### Table of Debye temperature, volume per atom and elastic constant C12, crystals that contain ruthenium

For 8 crystals that contain ruthenium, the Debye temperature, volume per atom and elastic constant C12 were calculated in the unnamed plane-wave code with r2SCAN. The results are tabulated here.

```
crystal     structure  elastic Debye temperature (K)  volume per atom (Å³)  C12 (GPa)
Al4Co2RhRu     I4/mmm                          617.4                 12.29        105
Al4Co2CuRu     I4/mmm                          589.5                 12.18         94
GaRu        CsCl type                          440.2                 13.48        172
ThRu3B2        P6/mmm                          433.2                 13.50        179
Ti2TaRu3       P4/mmm                          430.2                 14.83        146
RuGe2          I4/mcm                          400.2                 15.51        109
CuAgIrRu         P3m1                          339.4                 14.23        156
LaRuC          P4/nmm                          256.0                 19.71         61
```

Range of the Debye temperature: from 256.0 K for LaRuC to 617.4 K for Al4Co2RhRu. A higher Debye temperature mostly goes with a smaller volume per atom in this table. Al4Co2RhRu runs against this: its Debye temperature is higher than that of Al4Co2CuRu (617.4 K against 589.5 K), yet its volume per atom is larger (12.29 Å³ against 12.18 Å³).